## Calculated elastic constant C12, elastic constant C13 and estimated Vickers hardness for crystals of space group P-4m2

The values of elastic constant C12, elastic constant C13 and estimated Vickers hardness shown here for 12 crystals of space group P-4m2 were obtained from calculations with SevenNet-l3i5, run in SevenNet 0.13.0. The mean atomic mass in the table comes from the formula of each crystal rather than from the calculations.

| crystal | C12 (GPa) | C13 (GPa) | estimated Vickers hardness (GPa) | mean atomic mass (u) |
|---|---|---|---|---|
| Al4AsP3 | 37 | 66 | 5.90 | 34 |
| Si3Ge | 46 | 62 | 6.67 | 39 |
| Al3GaSb2P2 | 31 | 45 | 4.28 | 57 |
| Al2SbAs | 36 | 48 | 3.43 | 63 |
| AlInAs2 | 32 | 45 | 3.91 | 73 |
| In2AsN | 54 | 65 | 3.10 | 80 |
| GaInAs2 | 29 | 40 | 3.89 | 84 |
| Ga2SbAs | 27 | 36 | 3.53 | 84 |
| Ge3Sn | 42 | 44 | 2.82 | 84 |
| AlGaIn2Sb4 | 21 | 28 | 2.23 | 102 |
| In2SbAs | 25 | 33 | 2.44 | 107 |
| In4Sb3P | 26 | 34 | 2.37 | 107 |

On the whole, elastic constant C12 and elastic constant C13 rise together in this table: where the elastic constant C12 is higher, the elastic constant C13 is mostly higher too. The comparison of Si3Ge with Al4AsP3 runs against the tendency: the elastic constant C12 of Si3Ge is higher (46 GPa against 37 GPa), whereas its elastic constant C13 is lower (62 GPa against 66 GPa). The series Al2SbAs 48 GPa, Ga2SbAs 36 GPa, In2SbAs 33 GPa differs in a single element, taken from successive rows of one group, and its elastic constant C13 drops with every step.